Each row gives one of 12 platinum-doped crystals. The columns hold the substitution energy and change in volume per atom, as calculated with HSE06 in the unnamed code.

| crystal | crystal structure | defect | substitution energy (eV) | change in volume (%) |
|---|---|---|---|---|
| NiSi2 | fluorite | Pt-doped, cell of 48 atoms | -1.882 | 0.2 |
| V3Co | Pm-3n | Pt-doped, cell of 32 atoms | -1.679 | 1.6 |
| CuSn | NiAs type | Pt-doped, cell of 32 atoms | -1.507 | 0.4 |
| TiAu | P4/nmm | Pt-doped, cell of 32 atoms | -0.908 | -0.3 |
| TaPd3 | I4/mmm | Pt-doped, cell of 36 atoms | -0.506 | 0.1 |
| Ni2Si3 | P6_3/mmc | Pt-doped, cell of 30 atoms | -0.432 | 2.0 |
| AlPd | CsCl type | Pt-doped, cell of 32 atoms | -0.220 | 0.1 |
| In7Pd3 | Im-3m | Pt-doped, cell of 40 atoms | -0.140 | 0.0 |
| CdSiP2 | I-42d | Pt-doped, cell of 40 atoms | 0.283 | -1.7 |
| CoSi2 | fluorite | Pt-doped, cell of 24 atoms | 1.048 | 1.8 |
| AlRu | CsCl type | Pt-doped, cell of 32 atoms | 1.881 | 0.8 |
| ZnS | wurtzite | Pt-doped, cell of 36 atoms | 3.123 | 0.2 |

In this set, the substitution energy does not follow the change in volume per atom in any clear way.

Each defect is neutral. The pure elements serve as the source and sink of atoms in the energies.